# Band gap, lattice parameter a and formation energy of crystals of space group I4_1/amd

Calculations with WC in GPAW supplied the band gap, lattice parameter a and formation energy shown for the 6 crystals of space group I4_1/amd in this table.

```json
[
  {"crystal": "Cu2PbO2", "band gap (eV)": 0.67, "a (Å)": 5.4404, "formation energy (eV/atom)": -0.590},
  {"crystal": "SnO2", "band gap (eV)": 1.60, "a (Å)": 4.0059, "formation energy (eV/atom)": -1.675},
  {"crystal": "HfO2", "band gap (eV)": 4.32, "a (Å)": 3.9981, "formation energy (eV/atom)": -3.523},
  {"crystal": "TiO2", "band gap (eV)": 2.09, "a (Å)": 3.7797, "formation energy (eV/atom)": -3.106},
  {"crystal": "LiSbS2", "band gap (eV)": 0.00, "a (Å)": 5.3809, "formation energy (eV/atom)": -0.730},
  {"crystal": "SrCu2O2", "band gap (eV)": 1.73, "a (Å)": 5.4108, "formation energy (eV/atom)": -1.384}
]
```

There is a broad tendency for the lattice parameter a to follow the formation energy, so that a higher formation energy mostly comes with a larger lattice parameter a. Among the crystals that break the pattern are TiO2 and HfO2, where a higher formation energy for TiO2 (−3.106 eV/atom against −3.523 eV/atom) goes with a smaller lattice parameter a (3.7797 Å against 3.9981 Å). No crystal here exceeds Cu2PbO2 in lattice parameter a, and none falls below TiO2, whose value of 3.7797 Å compares with 5.4404 Å for Cu2PbO2.